### Calculated density of states near the Fermi level and density: crystals of space group Fmmm

Here 8 crystals of space group Fmmm are listed with density of states near the Fermi level and density. These values were calculated in Quantum ESPRESSO 7.5 with PBE. No calculation enters the mean atomic mass. It is fixed by the composition.

| crystal | DOS within 0.2 eV of the Fermi level (states/eV per atom) | density (g/cm³) | mean atomic mass (u) |
|---|---|---|---|
| NbReB | 0.673 | 12.8 | 97 |
| TaMo2 | 0.534 | 12.5 | 124 |
| HfTaSi | 0.564 | 12.4 | 129 |
| Fe2Pd | 0.874 | 9.0 | 73 |
| MnFe2 | 1.136 | 8.2 | 56 |
| FeCoB | 0.721 | 7.9 | 42 |
| MnFeB | 0.955 | 7.5 | 41 |
| GeSn | 0.401 | 6.6 | 96 |

In most pairs of crystals, the one with the higher density also has the higher mean atomic mass. Compare NbReB with HfTaSi. The density of NbReB is higher: 12.8 g/cm³ against 12.4 g/cm³. The mean atomic mass of NbReB is lower: 97 u against 129 u.

Density is mean atomic mass over volume per atom. The atoms of HfTaSi are heavier than those of NbReB. They also take up more room, 17.3 Å³ against 12.6 Å³. The larger volume makes HfTaSi the less dense of the two. Of the crystals in the table, NbReB has the highest density, at 12.8 g/cm³. The lowest density belongs to GeSn, at 6.6 g/cm³. Split the table by whether the crystals contain iron. The 4 that do have a mean density of 8.2 g/cm³. The others have a mean of 11.1 g/cm³. Measured volumes are usually a little smaller than those from PBE. Densities from PBE are thus slightly low.